We calculate the effective hole masses of 10 crystals that contain aluminium. We use GLLB-SC and run the calculations in GPAW. The table below shows the results. Before these calculations we relax all structures with PBEsol. Mean atomic mass is a property of the formula. It is not an output of the calculations.

```
crystal	structure	mean atomic mass (u)	hole mass (mₑ)
AlBN2	P3m1	16	0.83
Al3BN4	C2/m	18	1.01
GaAlN2	Cm	31	0.66
Al3GaP4	P-43m	34	0.36
GaAlP2	P-4m2	40	0.32
AlGa5P6	Cm	47	0.27
AlInP2	P-4m2	51	0.30
AlInP2	P3m1	51	0.35
AlInP2	R3m	51	0.31
AlGa2Sb3	I-4m2	89	0.10
```

The effective hole mass and the mean atomic mass tend to move in opposite directions. A larger effective hole mass usually goes with a lower mean atomic mass. AlGa5P6 has an effective hole mass of 0.27 mₑ and a mean atomic mass of 47 u. AlInP2 (P3m1) has a larger effective hole mass, 0.35 mₑ. Its mean atomic mass, 51 u, is nonetheless higher. This pair goes against the trend.